Crystals of four elements: computed maximum zone-centre phonon frequency without LO shift and elastic constant C11

For 14 crystals of four elements, the maximum zone-centre phonon frequency without LO shift and elastic constant C11 were calculated with PBEsol using Quantum ESPRESSO 7.5, and the results are collected in the following table.

<table>
<tr><th>crystal</th><th>max. phonon at Γ, no LO shift (cm⁻¹)</th><th>C11 (GPa)</th></tr>
<tr><td>CaGaSiH (P3m1)</td><td>1153.9</td><td>163.9</td></tr>
<tr><td>Sc2AlInN4 (P4/mmm)</td><td>741.5</td><td>419.2</td></tr>
<tr><td>BaCuSF (P4/nmm)</td><td>299.4</td><td>120.3</td></tr>
<tr><td>AlGaInP3 (P3m1)</td><td>436.4</td><td>140.1</td></tr>
<tr><td>Al2InSbAs2 (I-4m2)</td><td>351.6</td><td>108.5</td></tr>
<tr><td>NaLi2LaBi2 (P-3m1)</td><td>335.4</td><td>82.5</td></tr>
<tr><td>GaB2PN2 (P3m1)</td><td>995.2</td><td>348.4</td></tr>
<tr><td>Cs2RbInF6 (Fm-3m)</td><td>492.0</td><td>71.7</td></tr>
<tr><td>ZnCoRuGe (F-43m)</td><td>242.0</td><td>319.6</td></tr>
<tr><td>TlAgGeF6 (F-43m)</td><td>571.6</td><td>66.9</td></tr>
<tr><td>NaLaZr2O6 (P4/mmm)</td><td>763.0</td><td>310.8</td></tr>
<tr><td>Ba2AuClO2 (R-3m)</td><td>592.1</td><td>74.0</td></tr>
<tr><td>Zn4Te2SeS (P3m1)</td><td>309.3</td><td>91.7</td></tr>
<tr><td>Al4CoPtRu2 (P4/mmm)</td><td>404.1</td><td>322.1</td></tr>
</table>

Comparing elastic constant C11 with maximum zone-centre phonon frequency without LO shift across the table reveals no clear pattern. With 1153.9 cm⁻¹, CaGaSiH shows the highest maximum zone-centre phonon frequency without LO shift of the set, whereas ZnCoRuGe, at 242.0 cm⁻¹, shows the lowest maximum zone-centre phonon frequency without LO shift.